# The band gaps of crystals that contain mercury from calculation

We calculated the band gaps of 9 crystals that contain mercury with r2SCAN+D3(BJ) in GPAW. The table collects the results. Before the calculations, each structure was relaxed with r2SCAN. The mean atomic mass is not computed but derived from the chemical formula.

```
crystal       structure  band gap (eV)  mean atomic mass (u)
CdAg2HgAs2S6         P1           1.67                  72.6
ZnCdHgS3           P3m1           0.94                  79.1
HgZnTe2              Cm           0.63                 130.3
ZnCdHgTe3          P3m1           0.57                 126.9
HgCdTe2              Cm           0.40                 142.1
HgCdSe2          P4/mmm           0.00                 117.7
CdHg4Se5           Imm2           0.00                 131.0
HgCdTe2          P4/mmm           0.00                 142.1
GaHg               Aem2           0.00                 135.2
```

The crystals with a larger band gap mostly have a lower mean atomic mass. HgCdTe2 (Cm) runs against this tendency: its band gap is larger than that of HgCdSe2 (0.40 eV vs. 0.00 eV), but its mean atomic mass is higher (142.1 u vs. 117.7 u).